**Crystals of space group P2_13: volume per atom and density**

Values: volume per atom and density of 6 crystals of space group P2_13, obtained from r2SCAN calculations run in VASP. The column of mean atomic mass is taken from the formula alone.

```
crystal  volume per atom (Å³)  density (g/cm³)  mean atomic mass (u)
RhSbSe                   20.1              8.4                101.21
RhAsTe                   19.9              8.5                101.81
BeAu                     12.9             13.3                102.99
MoSn                     18.5              9.6                107.33
PtSbAs                   20.4             10.6                130.59
IrSbSe                   20.1             10.8                130.98
```

In most pairs of crystals, the one with the higher mean atomic mass also has the higher density. The trend fails for PtSbAs against BeAu. With the higher mean atomic mass (130.59 u against 102.99 u), PtSbAs has the lower density (10.6 g/cm³ against 13.3 g/cm³). PtSbAs has heavier atoms than BeAu, yet is less dense. The reason is the room they take up, 20.4 Å³ per atom against 12.9 Å³. The density is highest for BeAu, at 13.3 g/cm³, and lowest for RhSbSe, at 8.4 g/cm³.